Listed are 17 crystals that contain zirconium with their Poisson's ratio and elastic constant C44, as calculated in UPET with PET-OMAD-S.

\begin{tabular}{lrr}
\hline
crystal & Poisson's ratio & C44 (GPa) \\
\hline
ZrHfBe10 (P6/mmm) & 0.1556 & 147.4 \\
ZrSiCN (P4/mmm) & 0.2095 & 80.4 \\
Zr2TaC3 (I4/mmm) & 0.2234 & 125.2 \\
ZrAlWC (P-6m2) & 0.2433 & 120.7 \\
ZrTaN2 (P-6) & 0.2529 & 164.6 \\
ZrCo2Si2 (I4/mmm) & 0.2548 & 113.8 \\
Zr3Hf3RuN7 (I4mm) & 0.2616 & 103.7 \\
Zr3CN (R3m) & 0.2685 & 63.7 \\
ZrTiVN3 (I4mm) & 0.2724 & 90.7 \\
ZrTaAl2 (P4/mmm) & 0.2925 & 116.5 \\
ZrAlAu (half-Heusler) & 0.3051 & 65.6 \\
ZrO2 (P4\_2/nmc) & 0.3080 & 40.8 \\
ZrP (rock salt) & 0.3130 & 29.1 \\
ZrCd3 (I4/mmm) & 0.3376 & 47.3 \\
Zr2Ta3Si2C3 (R3m) & 0.3478 & 45.5 \\
ZrTiO4 (I4\_1/amd) & 0.3708 & 32.6 \\
ZrHf (R-3m) & 0.4034 & 19.3 \\
\hline
\end{tabular}

A tendency showed between Poisson's ratio and elastic constant C44: as one rose, the other mostly fell. The comparison of ZrTaAl2 with ZrSiCN ran the other way. With 0.2925 against 0.2095, ZrTaAl2 had the higher Poisson's ratio, yet its elastic constant C44 of 116.5 GPa was higher than the 80.4 GPa of ZrSiCN. At the top of the range in elastic constant C44 stood ZrTaN2 with 164.6 GPa, and at the bottom ZrHf with 19.3 GPa. A mean elastic constant C44 of 113.0 GPa was found for the 4 crystals that contain tantalum, and of 73.5 GPa for the others.